Calculated distance to the site's neighbours, change in volume per atom and substitution energy of point defects in crystals that contain vanadium

The table below lists the distance to the site's neighbours, change in volume per atom and substitution energy of 16 point defects in crystals that contain vanadium, all calculated with PET-MAD-S 1.6 in UPET 0.3.1.

| crystal | crystal structure | defect | mean distance to neighbours (Å) | change in volume (%) | substitution energy (eV) |
|---|---|---|---|---|---|
| ScVO4 | I4_1/amd | W-doped, cell of 36 atoms | 1.77 | 1.74 | 1.46 |
| TaVC2 | R-3m | W-doped, cell of 28 atoms | 2.18 | −0.27 | 1.77 |
| VMo3N4 | P-3m1 | Nb-doped, cell of 32 atoms | 2.18 | 1.48 | 0.42 |
| TaNb2VN4 | Pmm2 | Hf-doped, cell of 32 atoms | 2.22 | 0.62 | −0.56 |
| VMn | CsCl type | Ag-doped, cell of 32 atoms | 2.57 | 0.80 | 2.75 |
| V3Ni | Pm-3n | Mo-doped, cell of 32 atoms | 2.72 | 0.70 | 0.17 |
| VIr3 | Cu3Au type | Nb-doped, cell of 32 atoms | 2.74 | 0.95 | −0.54 |
| V3Si | Pm-3n | Mo-doped, cell of 32 atoms | 2.74 | 0.59 | −0.03 |
| V | bcc | Pb-doped, cell of 54 atoms | 2.76 | 1.53 | 0.40 |
| VIr | P4/mmm | Nb-doped, cell of 32 atoms | 2.77 | 1.25 | 0.03 |
| V2GaC | P6_3/mmc | Ge-doped, cell of 32 atoms | 2.80 | 0.02 | 0.16 |
| V2AlC | P6_3/mmc | Sn-doped, cell of 32 atoms | 2.84 | 1.62 | 0.74 |
| Ti3VSi4 | Pmmm | Zr-doped, cell of 32 atoms | 2.85 | 1.78 | 0.26 |
| TaV2 | cubic Laves | Hf-doped, cell of 24 atoms | 3.01 | 1.08 | 0.62 |
| ZrV2 | cubic Laves | Sc-doped, cell of 24 atoms | 3.11 | 0.18 | 0.51 |
| LaVGe3 | P6_3/mmc | K-doped, cell of 30 atoms | 3.17 | −0.01 | 2.67 |

The largest change in volume per atom in the table belongs to Zr-doped Ti3VSi4 (1.78 %), the smallest to W-doped TaVC2 (−0.27 %). Between the change in volume per atom and the distance to the site's neighbours there is no clear relation in this table.

All defects are taken to be neutral. Their energies are given for atoms exchanged with the pure elements.